# Calculated density, mean nearest-neighbour distance and density of states near the Fermi level for crystals that contain silicon

Calculated values of density, mean nearest-neighbour distance and density of states near the Fermi level for 12 crystals that contain silicon follow. Method: vdW-DF-cx, program: SIESTA. Mean atomic mass needs no calculation. The formula fixes it.

\begin{tabular}{lrrrrr}
\hline
crystal & structure & density (g/cm³) & mean nearest-neighbour distance (Å) & DOS within 0.2 eV of the Fermi level (states/eV per atom) & mean atomic mass (u) \\
\hline
NaSi & rock salt & 1.7 & 2.9361 & 0.76 & 26 \\
NaAlSi & P4/nmm & 2.1 & 2.7658 & 0.13 & 26 \\
CaSi2 & I4\_1/amd & 2.6 & 2.5678 & 0.27 & 32 \\
SrSi2 & I4\_1/amd & 3.5 & 2.6232 & 0.28 & 48 \\
Si5Sn & R32 & 4.0 & 2.6533 & 0.44 & 43 \\
Si6PbC & P1 & 4.2 & 2.1855 & 0.19 & 48 \\
SiSn & P3m1 & 4.4 & 2.5445 & 0.16 & 73 \\
ZrTiSi2 & Cmmm & 5.0 & 2.6437 & 0.54 & 49 \\
Ti3VSi2Ge2 & Pm & 5.5 & 2.4987 & 0.53 & 49 \\
CoPd2PtSi4 & Pm & 8.5 & 2.3721 & 0.28 & 72 \\
NiPt3Si2Ge2 & Pm & 11.6 & 2.4110 & 0.29 & 106 \\
HfTa2SiC2 & P-3m1 & 12.2 & 2.2870 & 0.59 & 99 \\
\hline
\end{tabular}

Crystals with a larger mean nearest-neighbour distance mostly have a lower density. Compare Ti3VSi2Ge2 with Si6PbC: mean nearest-neighbour distance 2.4987 Å and 2.1855 Å, density 5.5 g/cm³ and 4.2 g/cm³. Here the larger mean nearest-neighbour distance comes with the higher density. The mean nearest-neighbour distance is largest for NaSi at 2.9361 Å and smallest for Si6PbC at 2.1855 Å.